## Results for crystals of four elements: shear modulus, effective hole mass, elastic constant C12 and elastic constant C11

We ran PBEsol+D3 calculations in SIESTA 5.4.2 for 10 crystals of four elements. The table gives the resulting shear modulus, effective hole mass, elastic constant C12 and elastic constant C11 for each of them.

| crystal | structure | shear modulus (GPa) | hole mass (mₑ) | C12 (GPa) | C11 (GPa) |
|---|---|---|---|---|---|
| Li2CdSnS4 | I-42m | 15.91 | 0.5 | 48.6 | 65.7 |
| Mg2HgTe2Se | I-4m2 | 10.54 | 0.3 | 34.4 | 65.8 |
| MgCd3Se2S2 | P3m1 | 12.85 | 0.3 | 58.4 | 83.2 |
| Cd5TeSe2S2 | I-4m2 | 12.86 | 0.2 | 47.9 | 87.7 |
| AgBiPCl | R3m | 17.08 | 0.4 | 46.8 | 98.1 |
| ZnCd3SeS3 | R3m | 18.24 | 0.3 | 62.6 | 105.3 |
| AlTlAsP | R3m | 30.72 | 0.1 | 45.1 | 114.9 |
| Al3SbAsP | P3m1 | 36.52 | 0.2 | 43.5 | 123.9 |
| ZnIn2SnO6 | R3 | 61.17 | 2.0 | 148.8 | 283.3 |
| SiBPN4 | R3 | 79.43 | 1.1 | 111.5 | 434.0 |

On the whole, a higher elastic constant C12 tends to come with a larger effective hole mass. This does not hold for Cd5TeSe2S2 and Mg2HgTe2Se. The elastic constant C12 of Cd5TeSe2S2 is higher (47.9 GPa against 34.4 GPa), but its effective hole mass of 0.2 mₑ is smaller than the 0.3 mₑ of Mg2HgTe2Se.